## Net spin moments per atom: values for crystals of space group Pm-3m

Listed here are 9 crystals of space group Pm-3m with their net spin moments per atom. The values were calculated with PBE, using CP2K. The calculations start from structures relaxed beforehand with PBEsol. Unlike the other columns, the mean atomic mass comes from the formula rather than from the calculations.

| crystal | mean atomic mass (u) | net moment per atom (μB) |
|---|---|---|
| Fe13Ge3 | 59 | 1.657 |
| GaCo3N | 52 | 0.547 |
| Mn4Te3Se | 85 | 0.000 |
| MgNi3O4 | 33 | 0.000 |
| InFe3C | 59 | 0.812 |
| Mn3SnN | 60 | 0.599 |
| Li3VTe4 | 73 | 0.526 |
| Ca3VO4 | 29 | 0.000 |
| Mn3NiN | 48 | 1.625 |

Within this set, knowing the mean atomic mass of a crystal says little about its net spin moment per atom. Fe13Ge3 and Mn3SnN have almost the same mean atomic mass (59 u and 60 u), but their net spin moments per atom differ clearly: 1.657 μB against 0.599 μB.